We calculated the effective hole mass, lattice parameter a and band gap of 12 crystals of space group R-3 that contain oxygen with PBE, using GPAW 26.7.0. The results are shown in the table below.

| crystal | hole mass (mₑ) | a (Å) | band gap (eV) |
|---|---|---|---|
| ZrCdB2O6 | 1.22 | 4.95 | 3.84 |
| TiMnO3 | 2.61 | 5.15 | 1.31 |
| CaZnC2O6 | 2.37 | 4.87 | 3.97 |
| Na2SnTeO6 | 3.17 | 5.54 | 1.16 |
| WSO6 | 2.83 | 4.81 | 1.91 |
| Na2MoSnO6 | 3.05 | 5.52 | 2.20 |
| Y2ScAlO6 | 1.01 | 5.51 | 4.44 |
| LiNbO3 | 1.91 | 5.24 | 4.00 |
| SiPbB2O6 | 1.53 | 4.75 | 4.41 |
| KSbN2O8 | 2.51 | 4.61 | 2.31 |
| CaSc2SnO6 | 2.66 | 5.59 | 3.89 |
| SnPbB2O6 | 1.93 | 5.02 | 3.22 |

There is a tendency in the table: where the effective hole mass is larger, the band gap is usually smaller. It is a tendency, not a strict law, so some crystals may not follow it. One exception is given by CaZnC2O6 and ZrCdB2O6, with values of effective hole mass of 2.37 mₑ and 1.22 mₑ and values of band gap of 3.97 eV and 3.84 eV. Here the crystal with the larger effective hole mass, CaZnC2O6, has the larger band gap. It helps to compare groups. Among the 3 crystals that contain boron, the effective hole mass averages 1.56 mₑ, whereas the remaining crystals average 2.46 mₑ.